**Crystals of three elements: bulk modulus, maximum zone-centre phonon frequency without LO shift and formation energy**

Calculated bulk modulus, maximum zone-centre phonon frequency without LO shift and formation energy for 10 crystals of three elements. Method PET-MAD-S 1.6, program UPET.

| crystal | structure | bulk modulus (GPa) | max. phonon at Γ, no LO shift (cm⁻¹) | formation energy (eV/atom) |
|---|---|---|---|---|
| Zn4Te3Se | R3m | 49.6 | 217.42 | -0.645 |
| CuAgSn | R3m | 83.3 | 187.10 | 0.227 |
| LaNbSi2 | Pmn2_1 | 103.0 | 342.18 | -0.618 |
| Mg2AsN3 | Cmc2_1 | 134.9 | 841.44 | -0.682 |
| NbV2Si6 | C2/m | 166.6 | 414.46 | -0.386 |
| Mo2SbP | P-6m2 | 168.3 | 381.34 | -0.220 |
| Hf3Si3N8 | Pm | 169.7 | 1021.99 | -1.369 |
| CuAu2Pt3 | C2/m | 188.4 | 196.99 | -0.045 |
| HfTiC2 | Pmmn | 223.5 | 674.89 | -1.063 |
| Si3Ge3N8 | R-3m | 280.2 | 912.80 | -0.548 |

Crystals with a higher maximum zone-centre phonon frequency without LO shift mostly have a lower formation energy. Counterexample: maximum zone-centre phonon frequency without LO shift of NbV2Si6 is higher than that of Zn4Te3Se (414.46 cm⁻¹, 217.42 cm⁻¹), yet the formation energy of NbV2Si6 is higher (-0.386 eV/atom, -0.645 eV/atom). Range of maximum zone-centre phonon frequency without LO shift: from 187.10 cm⁻¹ for CuAgSn to 1021.99 cm⁻¹ for Hf3Si3N8.